## Calculated volume per atom, density and band gap of crystals that contain rubidium

This table holds calculated volume per atom, density and band gap for 7 crystals that contain rubidium. The calculations were done in VASP at the PBE level.

```
crystal        structure  volume per atom (Å³)  density (g/cm³)  band gap (eV)
RbYMn2O6           P-6m2                 12.44             5.08           0.00
RbZr2BiO6         P4/mmm                 14.53             6.55           2.00
RbW2O6             Fd-3m                 15.68             6.46           0.00
CsRbNa2H4O4           Cm                 18.58             2.48           2.44
Rb2Al2Bi2O7        P-3m1                 19.59             4.92           3.17
RbLi2I3             Immm                 36.39             3.65           3.60
Cs3Rb5Pb2Cl12        R32                 37.46             3.36           4.37
```

The volume per atom ranges from 12.44 Å³ for RbYMn2O6 to 37.46 Å³ for Cs3Rb5Pb2Cl12. On the whole, a larger volume per atom goes together with a larger band gap in this table. The tendency does not hold for RbW2O6 and RbZr2BiO6. With 15.68 Å³ against 14.53 Å³, RbW2O6 has the larger volume per atom, but with 0.00 eV against 2.00 eV, its band gap is smaller.

With PBE, the calculated volumes usually come out slightly above the measured values, and the densities correspondingly slightly below.